Crystals that contain niobium and their volumes per atom

The table lists the volumes per atom of 12 crystals that contain niobium, as calculated with rev-vdW-DF2 in CP2K. The mean atomic mass listed in the table is obtained from the formula alone.

```
crystal	mean atomic mass (u)	volume per atom (Å³)
NbWTe2Se2 (P-6m2)	114.98	24.27
NbWTe2S2 (P-6m2)	99.34	22.24
TaNbMo2S8 (Imm2)	60.19	18.54
Nb6AlAu (Pm-3)	97.67	17.67
NbSe (WC type)	85.94	18.14
TaNbN (Cm)	95.95	13.44
NbTe (P-3m1)	110.25	23.41
Nb2O5 (Pmmn)	37.97	14.19
NbAl (Cmmm)	59.94	16.87
HfTiNb2Si4 (Pmmm)	65.56	16.07
TaNbAg2S6 (Pmc2_1)	68.20	22.17
NbWTe4 (Cm)	131.19	26.90
```

The largest volume per atom in the table is found for NbWTe4 (26.90 Å³), the smallest for TaNbN (13.44 Å³). A general tendency is observed for the mean atomic mass and the volume per atom to rise together.

One departure is seen for TaNbN, whose mean atomic mass of 95.95 u is higher than the 60.19 u of TaNbMo2S8, while its volume per atom of 13.44 Å³ is smaller than the 18.54 Å³ of TaNbMo2S8. A similar exception is presented by Nb6AlAu in comparison with TaNbAg2S6. Although a higher mean atomic mass is computed for Nb6AlAu (97.67 u, against 68.20 u for TaNbAg2S6), a volume per atom of 17.67 Å³ is obtained, which is smaller than the value of 22.17 Å³ for TaNbAg2S6.